Take 14 crystals that contain aluminium. Their minimum direct gap, density and volume per atom, as listed below, were obtained from LDA calculations in VASP. The mean atomic mass is given by the composition. The calculations do not produce it.

| crystal | structure | minimum direct gap (eV) | density (g/cm³) | volume per atom (Å³) | mean atomic mass (u) |
|---|---|---|---|---|---|
| Li3AlGa2O6 | C2/m | 5.001 | 4.725 | 8.3 | 23.60 |
| Al3BN4 | P3m1 | 4.601 | 3.332 | 9.2 | 18.47 |
| Al3InN4 | Cmmm | 3.181 | 5.654 | 9.2 | 31.47 |
| AlGa2Au3O6 | C2/m | 0.653 | 10.392 | 11.4 | 71.11 |
| AlF3 | ReO3 type | 8.512 | 3.065 | 11.4 | 20.99 |
| AlInCu2O4 | C2/m | 1.332 | 6.022 | 11.5 | 41.61 |
| AlO | Immm | 2.005 | 2.907 | 12.3 | 21.49 |
| Y6AlGaN8 | C2/m | 0.699 | 6.088 | 12.7 | 46.39 |
| AlGaIn4N6 | P3m1 | 0.365 | 6.508 | 13.6 | 53.34 |
| AlInCu2Se4 | I-4 | 0.314 | 5.500 | 22.1 | 73.10 |
| AlAs | wurtzite | 1.723 | 3.763 | 22.5 | 50.95 |
| AlIn3P4 | P3m1 | 1.064 | 4.362 | 23.6 | 61.92 |
| AlGaSbAs | R3m | 0.427 | 4.843 | 25.1 | 73.35 |
| AlIn2Sb3 | I-4m2 | 0.252 | 5.389 | 31.9 | 103.65 |

Now compare the mean atomic mass with the minimum direct gap. Crystals whose mean atomic mass is higher mostly have a smaller minimum direct gap. This is a tendency, not a strict rule. AlGa2Au3O6 and AlGaIn4N6 break the pattern. The mean atomic mass of AlGa2Au3O6 is higher: 71.11 u against 53.34 u. But its minimum direct gap is larger: 0.653 eV against 0.365 eV. In the table, AlF3 has the largest minimum direct gap. That value is 8.512 eV. At the other end sits AlIn2Sb3, with 0.252 eV.